Calculated volume per atom, formation energy and minimum direct gap of crystals that contain tin

In VASP, with rev-vdW-DF2, the volume per atom, formation energy and minimum direct gap were calculated for 11 crystals that contain tin, and the table reports the results. Unlike the other columns, the mean atomic mass comes from the formula rather than from the calculations.

```
crystal,volume per atom (Å³),mean atomic mass (u),formation energy (eV/atom),minimum direct gap (eV)
MoSnO5 (P2_1/m),12.653,42,-1.88,2.634
SnO2 (rutile),12.396,50,-1.89,0.775
Ge3SnBr8 (P-6m2),32.701,81,-0.74,2.208
Ge2SnTe2Se (P3m1),27.603,100,-0.22,0.488
MgSnO2 (Aem2),13.343,44,-2.02,1.787
Sn2Se3S (Pc),25.486,84,-0.38,0.664
ZnGeSn2O4 (P4mm),16.835,55,-1.29,1.738
PtSi4SnC4 (R3m),12.380,47,-0.15,0.556
SnPbF4 (C222_1),17.744,67,-2.40,3.281
Sn2Pb2Te3Se (Pm),32.153,139,-0.34,0.512
GeSnPCl (Pmn2_1),24.788,64,-0.35,1.220
```

The highest formation energy in the table belongs to PtSi4SnC4 (−0.15 eV/atom), the lowest to SnPbF4 (−2.40 eV/atom). The minimum direct gap and the formation energy tend to move in opposite directions: crystals with a larger minimum direct gap mostly show a lower formation energy.

The tendency does not hold for Ge3SnBr8 and SnO2. Of the two, Ge3SnBr8 has the larger minimum direct gap (2.208 eV against 0.775 eV), while its formation energy is higher: −0.74 eV/atom against −1.89 eV/atom. Of the entries, 4 contain oxygen, and their mean formation energy is −1.77 eV/atom, compared with −0.65 eV/atom for the remaining crystals.